Calculations with PBE+D3(BJ) in GPAW 26.7.0 gave the formation energy, minimum optical phonon frequency and maximum zone-centre phonon frequency without LO shift shown below for 6 crystals that contain carbon.

| crystal | structure | formation energy (eV/atom) | min. optical phonon at Γ (cm⁻¹) | max. phonon at Γ, no LO shift (cm⁻¹) |
|---|---|---|---|---|
| Pb2CO2 | I-4m2 | 0.212 | 31 | 542 |
| Sn2CO2 | I-4m2 | -0.485 | 91 | 638 |
| NbBiC2 | R3m | 0.764 | 65 | 704 |
| Ge2CO2 | I-4m2 | -0.685 | 168 | 792 |
| Si2CO2 | I-4m2 | -1.535 | 265 | 955 |
| Si4GeC7 | P-6 | 0.441 | -91 | 1148 |

As a rule, the minimum optical phonon frequency is lower for the crystals whose formation energy is higher. One exception is NbBiC2 against Pb2CO2: NbBiC2 has the higher formation energy (0.764 eV/atom against 0.212 eV/atom), yet its minimum optical phonon frequency is higher (65 cm⁻¹ against 31 cm⁻¹). Phonon frequencies listed as negative are imaginary. A structure with any such frequency is not stable in this form.